Listed below are the band gap and mean nearest-neighbour distance of 10 crystals of space group C2/m, as calculated with PBE+D3 in CP2K 2026.2.

```
crystal     band gap (eV)  mean nearest-neighbour distance (Å)
NaTlSb2Se4          0.327                                 2.89
InAgCl4             1.678                                 2.58
Sb2S3               0.663                                 2.54
InCuCl4             0.318                                 2.54
Bi4PIO4             0.269                                 2.45
Bi4PBrO4            0.257                                 2.44
Bi4PClO4            0.264                                 2.43
AlCl3               5.030                                 2.34
ZnCd3O4             0.000                                 2.27
La2LuAlO6           3.725                                 2.05
```

The largest band gap in the table is found for AlCl3 (5.030 eV), and the smallest band gap for ZnCd3O4 (0.000 eV). Within this set, the mean nearest-neighbour distance cannot be inferred from the band gap, as no clear trend connects the two. Along the series Bi4PClO4 0.264 eV, Bi4PBrO4 0.257 eV, Bi4PIO4 0.269 eV, in which one element is replaced by the next member of its group, the band gap does not change monotonically.